**Table of crystals of space group Pm that contain arsenic with lattice parameter a and density**

What follows is a table of 7 crystals of space group Pm that contain arsenic. The lattice parameter a and density in it were calculated at the optB88-vdW level with CP2K 2026.2.

```
crystal,a (Å),density (g/cm³)
AlGaIn2As4,6.96,4.9
GaIn3SbAs2P,6.16,5.1
TaInAs2Cl2,6.09,5.3
AlGa3Sb2As2,5.96,4.9
AlGa3SbAs2P,5.79,4.6
AlGa3As2P2,5.61,4.2
AlB7As2N6,4.35,2.8
```

Lattice parameter a and density broadly move in the same direction in this set: a larger lattice parameter a tends to come with a higher density. Compare AlGaIn2As4 with TaInAs2Cl2. Although AlGaIn2As4 has the larger lattice parameter a, 6.96 Å against 6.09 Å, its density of 4.9 g/cm³ is lower than that of TaInAs2Cl2, 5.3 g/cm³.